# Sheets that contain sulfur: calculated minimum direct gap, ionisation energy and electron affinity

The table below lists the minimum direct gap, ionisation energy and electron affinity of 6 sheets that contain sulfur, calculated with MS2 in VASP 6.6.1. Prior to these calculations, the geometries were relaxed with PBE+D3(BJ).

```
crystal,form,minimum direct gap (eV),ionisation energy (eV),electron affinity (eV)
WS2,2 layers,1.9,5.42,3.934
MoS2,"parallel, S over S",1.8,5.88,4.255
ZrS2,5 layers,1.8,6.48,5.417
MoSeS,2 layers,1.7,4.78,3.746
WMoSe2S2,single layer,1.6,5.57,3.968
PtSnS4,3 layers,1.4,6.24,4.997
```

The ranking by electron affinity coincides with the ranking by ionisation energy for every crystal in the table. Separating the 3 crystals that contain molybdenum from the others gives mean values of the electron affinity of 3.990 eV and 4.783 eV, respectively.